**Results for crystals of space group R-3m: bulk modulus, elastic constant C33 and elastic constant C44**

For 11 crystals of space group R-3m, the table reports the bulk modulus, elastic constant C33 and elastic constant C44 as calculated with MEAM in LAMMPS. The formula of each crystal fixes its mean atomic mass, so this column is not a calculated result.

```
crystal    bulk modulus (GPa)  C33 (GPa)  C44 (GPa)  mean atomic mass (u)
Mn2Fe3Co3                 195     391.31         59                    57
CoNi3                     204     364.47         81                    59
MnCo3                     190     359.08         45                    58
Fe4CoNi2                  185     352.93         57                    57
Ni3Pd4                    189     291.48         52                    86
CoCu                      197     286.69         57                    61
Fe4Ni                     175     283.22         42                    56
Co3Cu4                    187     278.35         51                    62
NiCu4                     151     271.62         49                    63
Cu3Pt2                    190     235.59         48                   116
Fe5Ni                     138     180.21         23                    56
```

The table places CoNi3 at the top in bulk modulus with 204 GPa and Fe5Ni at the bottom with 138 GPa. The table shows a tendency for the bulk modulus to be higher when the elastic constant C44 is higher. Fe4CoNi2 runs against this trend. Its elastic constant C44 is higher than that of MnCo3 (57 GPa against 45 GPa), yet its bulk modulus is lower (185 GPa against 190 GPa). Averaged over the 6 crystals that contain cobalt, the bulk modulus is 193 GPa. The remaining crystals average 169 GPa.